Calculated outward shift of the neighbours, maximum shift of a host atom and defect formation energy of point defects in crystals that contain arsenic

PBEsol calculations in the unnamed plane-wave code give the outward shift of the neighbours, maximum shift of a host atom and defect formation energy of the 10 point defects in crystals that contain arsenic listed here.

| crystal | crystal structure | defect | mean outward shift of neighbours (Å) | max. shift of a host atom (Å) | defect formation energy (eV) |
|---|---|---|---|---|---|
| Al6Sb3AsP2 | Pmm2 | Al vacancy (site 6 of 6), cell of 47 atoms | -0.3 | 0.5 | 3.02 |
| In2AsP | R3m | As vacancy (site 2 of 2), cell of 31 atoms | -0.2 | 0.6 | 2.28 |
| AlBSbAs | P1 | As-on-Sb antisite (next to 2 Al and 2 B), cell of 48 atoms | -0.1 | 0.2 | -0.57 |
| FeAsS | P2_1/c | As vacancy, cell of 35 atoms | 0.0 | 0.1 | 3.17 |
| Al2Ga4As3P3 | P1 | P-on-Ga antisite (site 2 of 4), cell of 36 atoms | 0.0 | 0.1 | 2.53 |
| Ge3As4 | P31c | As-on-Ge antisite (site 2 of 2), cell of 28 atoms | 0.1 | 0.4 | 0.24 |
| In4SbAs2P | P3m1 | Sb-on-As antisite (site 1 of 2), cell of 32 atoms | 0.1 | 0.1 | 0.40 |
| Ga2AsP | P-4m2 | As-on-Ga antisite, cell of 32 atoms | 0.1 | 0.2 | 2.24 |
| AuSnAs | C2 | Sn-on-As antisite, cell of 36 atoms | 0.1 | 0.3 | 0.32 |
| In5As2P2N | R3m | In vacancy (site 2 of 5), cell of 29 atoms | 0.5 | 0.8 | 2.83 |

The maximum shift of a host atom does not follow the defect formation energy in any clear way here. For the As vacancy in In2AsP, defect formation energy 2.28 eV and maximum shift of a host atom 0.6 Å, for the As-on-Ga antisite in Ga2AsP, 2.24 eV and 0.2 Å: close in defect formation energy, clearly apart in maximum shift of a host atom. The defects are neutral, and their energies refer to atoms exchanged with the pure elements.